For 11 point defects in crystals that contain nitrogen, the distance to the site's neighbours, maximum gap near the Fermi level and change in volume per atom were calculated with Quantum ESPRESSO 7.5 at the PBEsol level. The results are given in the table.

\begin{tabular}{lrrrrr}
\hline
crystal & crystal structure & defect & mean distance to neighbours (Å) & max. gap near the Fermi level (eV) & change in volume (\%) \\
\hline
CaCd2C3N6 & C2/m & 8.33\% O & 1.2153 & 2.2 & 2.666 \\
Si2GeN4 & Pm & 4.17\% C & 1.8334 & 2.8 & 0.749 \\
AlB2N3 & I-4m2 & Ge-doped, cell of 30 atoms & 1.8488 & 2.9 & 0.609 \\
Al2GaInN4 & Pm & 12.5\% Ge & 1.9120 & 1.6 & 1.329 \\
GaN & Cmc2\_1 & 12.5\% C, −1.5\% biaxial strain in the (11-20) plane & 1.9430 & 1.8 & 0.894 \\
Ge3N4 & I-43d & Hf-doped, cell of 28 atoms & 2.0251 & 1.8 & 2.766 \\
AlGa2N3 & Immm & 6.67\% C & 2.0886 & 0.9 & 0.934 \\
Y2Sc5InN8 & C222 & 10\% Ti & 2.1837 & 0.4 & -1.247 \\
ScIn5N6 & R3 & O-doped, cell of 24 atoms & 2.2004 & 0.2 & 0.915 \\
ScGaN2 & R-3m & Y-doped, cell of 28 atoms & 2.2896 & 1.4 & 2.279 \\
Sn3N4 & P6\_3/m & Ge-doped, cell of 28 atoms & 2.3864 & 0.2 & 4.729 \\
\hline
\end{tabular}

Crystals with a larger maximum gap near the Fermi level tend to have a smaller distance to the site's neighbours. Ge-doped AlB2N3 goes against this: its maximum gap near the Fermi level is larger than that of CaCd2C3N6 with 8.33% O (2.9 eV against 2.2 eV), yet its distance to the site's neighbours is larger (1.8488 Å against 1.2153 Å). An exception is likewise recorded for Y-doped ScGaN2 relative to Y2Sc5InN8 with 10% Ti. The larger maximum gap near the Fermi level belongs to Y-doped ScGaN2, at 1.4 eV against 0.4 eV, yet a distance to the site's neighbours of 2.2896 Å is obtained for Y-doped ScGaN2, which is larger than the 2.1837 Å of Y2Sc5InN8 with 10% Ti. The largest distance to the site's neighbours in the table is found for Ge-doped Sn3N4 (2.3864 Å), and the smallest for CaCd2C3N6 with 8.33% O (1.2153 Å). For the 3 entries that contain scandium, the distance to the site's neighbours averages 2.2246 Å. The remaining entries average 1.9066 Å.